This table contains the maximum atomic spin moment and lattice parameter a of 14 crystals of space group F-43m that contain oxygen. All values were obtained from calculations with r2SCAN in VASP.

```
crystal,max. spin moment of an atom (μB),a (Å)
SrLaTiFeO6,4.096,7.84
SrMgZrVO6,0.956,7.90
SrNiWPbO6,1.694,7.92
KLaTaFeO6,4.138,7.94
SrCaZrVO6,0.961,7.94
BaCaCoWO6,2.705,7.95
SrZrVPbO6,0.978,8.01
BaSrHfVO6,1.001,8.02
BaSrZrVO6,0.979,8.06
CsLaTaFeO6,4.125,8.09
SrEuZrHfO6,6.593,8.25
AlGaFe4O8,3.921,8.32
MgCr4CoO8,2.913,8.36
AlGaOs4O8,0.534,8.52
```

Of the crystals in the table, AlGaOs4O8 has the largest lattice parameter a (8.52 Å) and SrLaTiFeO6 the smallest (7.84 Å). The maximum atomic spin moment does not appear to follow the lattice parameter a in any consistent way across this set of crystals. The 8 crystals that contain strontium have a mean lattice parameter a of 7.99 Å, against 8.20 Å for the remaining crystals.